For 6 crystals of space group I-42m that contain sulfur, the mean nearest-neighbour distance, Young's modulus and Poisson's ratio given below were calculated with PET-OMat-S+D3(BJ) using UPET 0.3.1.

```
crystal	mean nearest-neighbour distance (Å)	Young's modulus (GPa)	Poisson's ratio
Ge3SnS8	2.26	44.0	0.2908
LiGa2AgS4	2.33	60.1	0.3328
GeSn3S8	2.35	40.2	0.2847
ScCd2CuS4	2.38	36.8	0.4094
Li2CdSnS4	2.41	43.5	0.3305
Cd4TeSeS2	2.60	37.7	0.3781
```

Crystals with a higher Young's modulus generally have a smaller mean nearest-neighbour distance. One departure from the trend concerns LiGa2AgS4 and Ge3SnS8. The Young's modulus is 60.1 GPa for LiGa2AgS4 and 44.0 GPa for Ge3SnS8, while the mean nearest-neighbour distance is 2.33 Å and 2.26 Å respectively, so the mean nearest-neighbour distance of LiGa2AgS4 is larger. The mean nearest-neighbour distance ranges from 2.26 Å for Ge3SnS8 to 2.60 Å for Cd4TeSeS2.